We report the band gap and effective electron mass of 13 crystals that contain yttrium, calculated at the r2SCAN+rVV10 level with VASP. Crystal structures were relaxed beforehand with PBE. The mean atomic mass is not a calculated result but follows from the formula.

| crystal | band gap (eV) | mean atomic mass (u) | electron mass (mₑ) |
|---|---|---|---|
| YIn4N5 (I4/m) | 0.749 | 61.82 | 0.1 |
| YIn4N5 (Immm) | 0.377 | 61.82 | 0.1 |
| YIn2N3 (P-3m1) | 1.171 | 60.09 | 0.1 |
| Y6ScInN8 (C2/m) | 0.922 | 50.33 | 0.3 |
| Y2GaN3 (P3m1) | 0.816 | 48.26 | 0.2 |
| YCuO2 (P6_3/mmc) | 2.906 | 46.11 | 0.8 |
| LaY2ScO6 (R3) | 4.707 | 45.77 | 0.7 |
| YGa2N3 (P-3m1) | 1.590 | 45.06 | 0.3 |
| Y3Sc2N5 (R-3m) | 0.436 | 42.67 | 0.2 |
| LuYAl2O6 (P4/mmm) | 3.462 | 41.38 | 0.5 |
| YAlGa2N4 (Pm) | 1.964 | 38.92 | 0.2 |
| LaYAl2O6 (I-42m) | 4.159 | 37.78 | 0.6 |
| YAlO3 (C2/m) | 4.563 | 32.78 | 3.0 |

We find the smallest band gap for YIn4N5 (Immm), 0.377 eV, and the largest for LaY2ScO6, 4.707 eV. Crystals with a larger effective electron mass tend to have a larger band gap as well.

This does not hold for Y3Sc2N5 and YIn2N3: Y3Sc2N5 has the larger effective electron mass (0.2 mₑ against 0.1 mₑ), but its band gap is smaller (0.436 eV against 1.171 eV). A mean band gap of 3.959 eV is found for the 5 crystals that contain oxygen. The remaining crystals average 1.003 eV.